Using CP2K, LDA calculations were carried out for 9 crystals that contain sulfur. The table holds their calculated formation energy and volume per atom.

```
crystal,structure,formation energy (eV/atom),volume per atom (Å³)
Pb2SO,P-4m2,-0.56,21.51
ZnSCl,P2_1/m,-0.86,18.05
Al2SeS,R3m,-0.85,22.33
InAgSeS,I2_12_12_1,-0.44,24.89
ZnS,wurtzite,-0.94,18.71
ZrTiS4,P2_1/m,-1.60,17.76
Zn2Sn2SeS3,P3m1,-0.50,25.07
Mg3ZnS4,Cm,-1.30,21.46
AlIn3S4,I-42m,-0.72,22.46
```

The formation energy mostly rose with the volume per atom across the table. An exception appeared between Mg3ZnS4 and ZnSCl. The volume per atom was 21.46 Å³ for Mg3ZnS4 and 18.05 Å³ for ZnSCl, but the formation energy was −1.30 eV/atom and −0.86 eV/atom, so the formation energy of Mg3ZnS4 was lower.

Across the table, the formation energy ranged from −1.60 eV/atom for ZrTiS4 to −0.44 eV/atom for InAgSeS. Pb2SO and Mg3ZnS4 had nearly the same volume per atom (21.51 Å³ and 21.46 Å³) but clearly different formation energies (−0.56 eV/atom and −1.30 eV/atom).